# Crystals of space group Fm-3m, calculated density, elastic constant C11 and minimum optical phonon frequency

For 12 crystals of space group Fm-3m, the density, elastic constant C11 and minimum optical phonon frequency were calculated with PET-OMat-S using UPET. The results are given below.

```
crystal    density (g/cm³)  C11 (GPa)  min. optical phonon at Γ (cm⁻¹)
SrRu2PbO6             7.80      231.8                          -192.90
Sr2PdWO6              6.79      238.4                          -182.82
CrMoS6                2.93      159.6                          -182.20
CrMoSe6               4.48      104.0                          -181.74
CrMoTe6               4.96       65.6                          -147.65
BaSrHf2O6             7.76      321.2                          -110.30
Sr2FeSO6              5.29      189.0                            59.16
Y2Sc6CN               3.82       97.0                            68.10
Ca6BiSbN2             4.24      116.0                            77.34
Cu7Ge                 8.75      153.4                            94.02
Li6MnCl8              2.28       42.5                            97.00
FeCoNi6               8.91      244.7                           130.24
```

As a rule, though with exceptions, the crystals with a higher density also have a higher elastic constant C11. CrMoTe6 and CrMoS6 run against this tendency: CrMoTe6 has the higher density (4.96 g/cm³ against 2.93 g/cm³), yet its elastic constant C11 is lower (65.6 GPa against 159.6 GPa). Likewise, Cu7Ge has a higher density than Sr2PdWO6 (8.75 g/cm³ and 6.79 g/cm³, respectively), while the elastic constant C11 of Cu7Ge (153.4 GPa) is lower than that of Sr2PdWO6 (238.4 GPa). Moving down the group in the series CrMoS6 159.6 GPa, CrMoSe6 104.0 GPa, CrMoTe6 65.6 GPa, the elastic constant C11 drops at each step. Of the crystals listed, BaSrHf2O6 has the highest elastic constant C11 (321.2 GPa) and Li6MnCl8 the lowest elastic constant C11 (42.5 GPa). The 4 crystals that contain strontium have a mean elastic constant C11 of 245.1 GPa, the others one of 122.8 GPa. The phonon frequencies are tabulated with imaginary values given as negative numbers. Any negative entry therefore marks the structure as not stable in this form.